UPET calculations at the PET-OMAD-S level provide the outward shift of the neighbours, maximum shift of a host atom and defect formation energy listed here for 8 point defects in crystals that contain tin.

| crystal | crystal structure | defect | mean outward shift of neighbours (Å) | max. shift of a host atom (Å) | defect formation energy (eV) |
|---|---|---|---|---|---|
| Ca2SnPCl3 | P4/mmm | Cl vacancy (next to 2 Ca and 2 Sn), cell of 27 atoms | −0.353 | 0.8 | 3.071 |
| Si3Ge5Sn2 | Imm2 | Si vacancy (site 1 of 2), cell of 29 atoms | −0.327 | 0.5 | 2.088 |
| SnPbSeS | R3m | S-on-Sn antisite, cell of 28 atoms | 0.226 | 0.7 | 1.712 |
| SiGe3Sn4 | Pm | Ge vacancy (site 3 of 3), cell of 31 atoms | −0.508 | 0.7 | 1.434 |
| Ni3Sn | Pmmn | Ni vacancy (site 1 of 2), cell of 31 atoms | −0.017 | 0.1 | 0.559 |
| Cu8Ag3AuSn4 | Cm | Ag-on-Cu antisite (site 6 of 6), cell of 32 atoms | 0.042 | 0.1 | 0.134 |
| Si4Ge2SnC3 | P3m1 | Ge vacancy (3-fold site), cell of 29 atoms | −0.418 | 0.5 | −0.576 |
| Cu6SnO8 | Fm-3m | Sn-on-Cu antisite, cell of 30 atoms | 0.048 | 0.1 | −0.801 |

Crystals with a higher defect formation energy mostly have a larger maximum shift of a host atom as well. Not every pair follows this. For the Si vacancy in Si3Ge5Sn2, the defect formation energy is higher than for the Ge vacancy in SiGe3Sn4 (2.088 eV against 1.434 eV), but the maximum shift of a host atom is smaller (0.5 Å against 0.7 Å). Defect formation energy ranges from −0.801 eV for the Sn-on-Cu antisite in Cu6SnO8 to 3.071 eV for the Cl vacancy in Ca2SnPCl3. For the defect energies, the defects are neutral and the reference for exchanged atoms is the pure elements.